I calculated the minimum optical phonon frequency and elastic constant C12 of 16 crystals that contain silver with EAM in LAMMPS and list the results in the table below.

```
crystal,structure,min. optical phonon at Γ (cm⁻¹),C12 (GPa)
NiCu2Ag,I-4m2,126,110
Ni2Cu3Ag3,P-6m2,-55,158
Co3Ag2,R-3m,57,113
CoAg2,fluorite,138,93
FeAg3,Fm-3m,131,115
Cu2AgAu,P4/mmm,92,101
Cu3Ag,Cu3Au type,128,129
Co3Ag,I4/mmm,140,150
Fe2Co3Ag3,P4mm,107,94
Ta2Al5Ag,P4/mmm,61,164
NiAg2Au4Pt,P4/mmm,-38,68
CuAgPt2,Heusler,106,155
TiAg3,P6_3/mmc,70,97
NiAg,WC type,95,111
CoAg3,P-6m2,57,102
Ag3Pt,Cu3Au type,103,124
```

Within this table, the minimum optical phonon frequency and the elastic constant C12 appear to be unrelated. For Fe2Co3Ag3 and CuAgPt2, the elastic constants C12 (94 GPa and 155 GPa) differ clearly, although the minimum optical phonon frequencies (107 cm⁻¹ and 106 cm⁻¹) are nearly the same. Ta2Al5Ag shows the highest elastic constant C12 in the table, 164 GPa, while NiAg2Au4Pt shows the lowest, 68 GPa. The table lists the computed phonon frequencies, with imaginary ones written as negative values. A structure with such a frequency is not stable in the form I considered.